Calculated distance to the site's neighbours, maximum gap near the Fermi level and change in volume per atom of point defects in crystals that contain thorium

This table collects calculated distance to the site's neighbours, maximum gap near the Fermi level and change in volume per atom for 11 point defects in crystals that contain thorium. All values come from PBEsol calculations carried out in the unnamed plane-wave code.

```
crystal    crystal structure                      defect  mean distance to neighbours (Å)  max. gap near the Fermi level (eV)  change in volume (%)
Th2SeN2               I4/mmm  Br-doped, cell of 25 atoms                             3.70                                1.79                 0.557
ThPdSn          half-Heusler                      25% As                             2.88                                0.23                −2.206
ThTi2O6                 C2/c                    12.5% In                             2.13                                3.18                 1.687
ThSnI6                 P-31c  Sc-doped, cell of 32 atoms                             2.86                                1.41                −3.819
ThGeO4              I4_1/amd  Ta-doped, cell of 36 atoms                             2.22                                3.56                −3.107
ThSiO4              I4_1/amd   Y-doped, cell of 48 atoms                             2.37                                5.04                −0.945
ThS2                    Pnma   I-doped, cell of 24 atoms                             3.25                                0.81                 2.748
ThO2                fluorite   N-doped, cell of 24 atoms                             2.41                                3.79                 0.393
ThHf2O6                P-31m                     16.7% N                             2.24                                3.07                 1.822
Th2SiGeO8              I-4m2   B-doped, cell of 48 atoms                             1.49                                4.08                −2.066
ThSeO                 P4/nmm   S-doped, cell of 24 atoms                             3.20                                0.62                −0.806
```

The values give no sign of a systematic link between the change in volume per atom and the distance to the site's neighbours. The change in volume per atom ranges from −3.819 % for Sc-doped ThSnI6 to 2.748 % for I-doped ThS2.